Table contents: Fermi velocities of 18 crystals that contain palladium, from WC calculations performed with FLEUR MaX-R8.1. The calculations used structures relaxed at the PBE level. Mean atomic mass is determined by the formula and was not computed.

```
crystal,structure,mean atomic mass (u),mean Fermi velocity (×10⁵ m/s)
MnCoNiPd,Pmm2,70,2.855
Fe3Pd,Cu3Au type,68,3.039
Mg2PdPt,Heusler,88,7.644
Co3Pd,P-6m2,71,2.892
AuPdSn2,P-3m1,135,8.859
CoNi2Pd,I4/mmm,71,2.534
Ta2AuPd,Pmmm,166,5.500
TiPdSi2,P4/mmm,53,4.317
PdSb,zinc blende,114,7.769
Al2Pd,antifluorite,53,10.577
Co2PdPt,Pmmm,105,2.919
Li2AlPd,F-43m,37,8.363
PdPtSi2,P4/mmm,89,8.108
NiPdBi2,P-3m1,146,6.432
GaPd3,Cu3Au type,97,3.120
NiPd,P4/mmm,83,2.718
Pd2Si,antifluorite,80,5.535
PdPtSi,half-Heusler,110,6.284
```

Fermi velocity and mean atomic mass show no systematic correlation here.